Change in volume per atom and distance to the site's neighbours of point defects in crystals that contain cadmium

Below are 10 point defects in crystals that contain cadmium with their change in volume per atom and distance to the site's neighbours. Each value was calculated in UPET with PET-OMat-S.

| crystal | crystal structure | defect | change in volume (%) | mean distance to neighbours (Å) |
|---|---|---|---|---|
| ScCd3 | P6_3/mmc | Zr-doped, cell of 24 atoms | -0.159 | 3.1294 |
| Li2ZnCdP2 | P-4m2 | 25% Sn | 8.215 | 2.7542 |
| CdSe | zinc blende | 12.5% Mn | -1.952 | 2.5726 |
| CdS | R3m | 4.76% N | -1.811 | 2.2032 |
| CdTe | P3_121 | Mn-doped, cell of 24 atoms | -1.131 | 2.7752 |
| Zn3CdO4 | P3m1 | 4.17% Al | -0.502 | 1.8286 |
| CdO | rock salt | 12.5% As | 8.551 | 2.5793 |
| Mg2CdHgTe4 | P3m1 | Ga-doped, cell of 32 atoms | -0.642 | 2.7333 |
| Cd2SeS | P-4m2 | 12.5% Mn | -2.102 | 2.5099 |
| CsCdF3 | R-3m | Ca-doped, +3% biaxial strain in the (111) plane, cell of 40 atoms | -2.445 | 2.9878 |

The change in volume per atom does not follow the distance to the site's neighbours in any clear way in these data. The largest change in volume per atom belongs to CdO with 12.5% As (8.551 %). The smallest change in volume per atom belongs to Ca-doped CsCdF3 (-2.445 %).